The table below lists the density of states near the Fermi level and mean nearest-neighbour distance of 11 films with (311) faces, all calculated with PBEsol in VASP 6.6.1.

```
crystal        crystal structure                    film  DOS within 0.2 eV of the Fermi level (states/eV per atom)  mean nearest-neighbour distance (Å)
NiSi2(311)              fluorite                   8.1 Å                                                       0.27                               2.2886
Ag2Au5(311)                    –  9 Å, Ag at the surface                                                       0.32                               2.8041
Au(311)                      fcc                  11.1 Å                                                       0.32                               2.8084
Al2Au5(311)                    –  9 Å, Al at the surface                                                       0.37                               2.5954
Au2Ge3Sn(311)                  –  8 Å, Sn at the surface                                                       0.37                               2.6132
Al(311)                      fcc                   8.5 Å                                                       0.45                               2.7544
Mg(311)                      fcc                   8.1 Å                                                       0.48                               3.0837
Au5Pt2(311)                    –  9 Å, Pt at the surface                                                       0.57                               2.7317
Al2Pd(311)          antifluorite                   5.3 Å                                                       0.63                               2.4738
Sr(311)                      bcc                   8.0 Å                                                       1.49                               3.9608
Pd(311)                      fcc                  10.5 Å                                                       2.13                               2.6809
```

The mean nearest-neighbour distance does not follow the density of states near the Fermi level in any recognisable way across this set. The density of states near the Fermi level spans a range from 0.27 states/eV per atom for NiSi2(311) to 2.13 states/eV per atom for Pd(311).